Below are calculated longitudinal speed of sound, mean nearest-neighbour distance and Poisson's ratio for 15 crystals of space group P2_1/m. The values come from PET-OMAD-S calculations run in UPET 0.3.1.

<table>
<tr><th>crystal</th><th>longitudinal speed of sound (km/s)</th><th>mean nearest-neighbour distance (Å)</th><th>Poisson's ratio</th></tr>
<tr><td>In6Te7</td><td>2.72</td><td>2.9264</td><td>0.32</td></tr>
<tr><td>In6Se7</td><td>3.09</td><td>2.7215</td><td>0.30</td></tr>
<tr><td>InBiS2</td><td>3.21</td><td>2.6376</td><td>0.34</td></tr>
<tr><td>ZrHfIn2</td><td>4.16</td><td>2.8422</td><td>0.30</td></tr>
<tr><td>Pt2SiGe</td><td>4.34</td><td>2.4428</td><td>0.35</td></tr>
<tr><td>Al6Se7</td><td>4.44</td><td>2.5253</td><td>0.24</td></tr>
<tr><td>NbMo</td><td>5.41</td><td>2.7395</td><td>0.37</td></tr>
<tr><td>Hf3CN2</td><td>5.89</td><td>2.2452</td><td>0.23</td></tr>
<tr><td>HfTa2C3</td><td>5.98</td><td>2.2294</td><td>0.25</td></tr>
<tr><td>Al2AsP</td><td>6.12</td><td>2.3723</td><td>0.29</td></tr>
<tr><td>WMoO6</td><td>6.69</td><td>1.8173</td><td>0.26</td></tr>
<tr><td>Zr2TaNbN4</td><td>6.95</td><td>2.2036</td><td>0.26</td></tr>
<tr><td>Si2SnN4</td><td>7.81</td><td>1.7738</td><td>0.35</td></tr>
<tr><td>YSc2N3</td><td>8.64</td><td>2.2474</td><td>0.20</td></tr>
<tr><td>Si2CN4</td><td>11.44</td><td>1.5757</td><td>0.29</td></tr>
</table>

Longitudinal speed of sound and mean nearest-neighbour distance mostly move in opposite directions in this set. Compare YSc2N3 and WMoO6: longitudinal speed of sound 8.64 km/s and 6.69 km/s, mean nearest-neighbour distance 2.2474 Å and 1.8173 Å. Despite the higher longitudinal speed of sound, YSc2N3 has the larger mean nearest-neighbour distance. The largest mean nearest-neighbour distance belongs to In6Te7 and the smallest mean nearest-neighbour distance to Si2CN4.